Set out below are the distance to the site's neighbours and maximum gap near the Fermi level of 9 point defects in crystals that contain silicon. Every value was calculated with GPAW, using PBE.

| crystal | crystal structure | defect | mean distance to neighbours (Å) | max. gap near the Fermi level (eV) |
|---|---|---|---|---|
| Si2Ge | C2/m | 25% Ga | 2.46 | 0.294 |
| Si4Ge3 | Cm | 12.5% P | 2.40 | 0.290 |
| SiGe5 | I-4m2 | B-doped, cell of 30 atoms | 2.15 | 0.302 |
| SnSiO4 | I4_1/amd | 16.7% Ta | 2.14 | 2.048 |
| TiSiO4 | Cmmm | 6.25% F | 2.09 | 1.354 |
| SiGeO4 | I-4 | In-doped, +2.25% biaxial strain in the (001) plane, cell of 24 atoms | 2.03 | 3.651 |
| Si3Ge3N8 | Imm2 | C-doped, cell of 28 atoms | 1.96 | 1.294 |
| SiC | P6_3mc | 6.25% N, −1.5% biaxial strain in the (0001) plane | 1.92 | 1.700 |
| SiO2 | rutile | 12.5% N | 1.83 | 3.243 |

- The extremes of distance to the site's neighbours are found in Si2Ge with 25% Ga (2.46 Å) and SiO2 with 12.5% N (1.83 Å).
- There is a general tendency for the maximum gap near the Fermi level to be smaller in those crystals whose distance to the site's neighbours is larger.
- Compare SnSiO4 with 16.7% Ta with C-doped Si3Ge3N8. With 2.14 Å against 1.96 Å, SnSiO4 with 16.7% Ta has a larger distance to the site's neighbours, yet its maximum gap near the Fermi level of 2.048 eV is larger than the 1.294 eV of C-doped Si3Ge3N8.
- Another case of this kind concerns In-doped SiGeO4 and SiC with 6.25% N. Although the distance to the site's neighbours of In-doped SiGeO4 is larger (2.03 Å, as opposed to 1.92 Å for SiC with 6.25% N), its maximum gap near the Fermi level is larger, namely 3.651 eV against 1.700 eV.
- The 5 crystals that contain germanium have a mean distance to the site's neighbours of 2.20 Å, the remainder one of 2.00 Å.